**Young's modulus, longitudinal speed of sound and Debye temperature of crystals of space group Pm**

This table holds calculated Young's modulus, longitudinal speed of sound and Debye temperature for 11 crystals of space group Pm. The calculations used PET-OMAD-S and were run in UPET. Mean atomic mass comes from the chemical formula, not from the calculations.

| crystal | Young's modulus (GPa) | mean atomic mass (u) | longitudinal speed of sound (km/s) | elastic Debye temperature (K) |
|---|---|---|---|---|
| PtIrSiGe | 197.4 | 122.0 | 4.59 | 315.4 |
| Ba4I5Cl3 | 26.4 | 107.5 | 2.77 | 143.8 |
| In3AgSbAsSe2 | 46.0 | 100.9 | 3.53 | 187.7 |
| Ga3In5Sb5P3 | 59.0 | 92.8 | 3.87 | 223.0 |
| AlCu2Ag | 87.8 | 65.5 | 4.57 | 280.8 |
| Sr3CaBr2N2 | 77.6 | 61.3 | 4.51 | 308.4 |
| ZrTiSiGe | 202.2 | 60.0 | 6.32 | 475.8 |
| Si6GeSn2PbC6 | 120.7 | 47.4 | 5.49 | 401.3 |
| Al5InAs3P3 | 92.2 | 47.3 | 5.84 | 376.7 |
| B12Bi2SbAs3P6 | 232.6 | 45.0 | 6.95 | 576.4 |
| Si7GeC8 | 403.3 | 22.8 | 11.02 | 1031.6 |

The longitudinal speed of sound and the Young's modulus tend to increase together in this table. Al5InAs3P3 and PtIrSiGe go against this tendency. Al5InAs3P3 has the higher longitudinal speed of sound of the two (5.84 km/s against 4.59 km/s). Yet its Young's modulus is lower: 92.2 GPa against 197.4 GPa. Averaged over the 4 crystals that contain germanium, the Young's modulus is 230.9 GPa. Over the remaining crystals it is 88.8 GPa. The highest Young's modulus is found for Si7GeC8, with 403.3 GPa. The lowest is found for Ba4I5Cl3, with 26.4 GPa.